# Elastic constant C11 and volume per atom of crystals that contain aluminium

Here are 11 crystals that contain aluminium with their elastic constant C11 and volume per atom. The values come from MACE-MPA-0 calculations run in MACE 0.3.16. Calculations like these don't tell us whether all of these crystals can actually be made. Some of them exist only on paper.

```
crystal,C11 (GPa),volume per atom (Å³)
ZrZn2Al (P4/mmm),205.7,16.8
Ta2Al3Pt (R-3m),344.1,15.5
Al2Ga3As4N (R3m),95.4,21.3
Al3CuP2S2 (P-4m2),147.9,19.9
AlGaRu2 (P4/mmm),335.2,13.8
ScTa2AlO8 (I-4),361.4,10.5
Al3Ga2AsP4 (R3m),153.0,21.2
AlGa3PN3 (P3m1),199.0,13.3
NbAlCO (P3m1),187.0,12.6
Ti3Ta3Al2C4 (P-3m1),386.8,12.9
Al2CO (I-42d),211.8,11.5
```

Elastic constant C11 and volume per atom tend to move in opposite directions here. The crystals with a higher elastic constant C11 mostly show a smaller volume per atom. Ta2Al3Pt and NbAlCO go against this. Ta2Al3Pt has the higher elastic constant C11 of the two (344.1 GPa against 187.0 GPa), yet its volume per atom is larger: 15.5 Å³ against 12.6 Å³. A further exception: Ti3Ta3Al2C4 has a higher elastic constant C11 than Al2CO (386.8 GPa and 211.8 GPa), and still its volume per atom of 12.9 Å³ is larger than the 11.5 Å³ of Al2CO. Splitting the table: 3 crystals contain oxygen, and their mean volume per atom is 11.5 Å³, against 16.8 Å³ for the remaining ones. Al2Ga3As4N has the largest volume per atom in the table at 21.3 Å³, and ScTa2AlO8 the smallest at 10.5 Å³.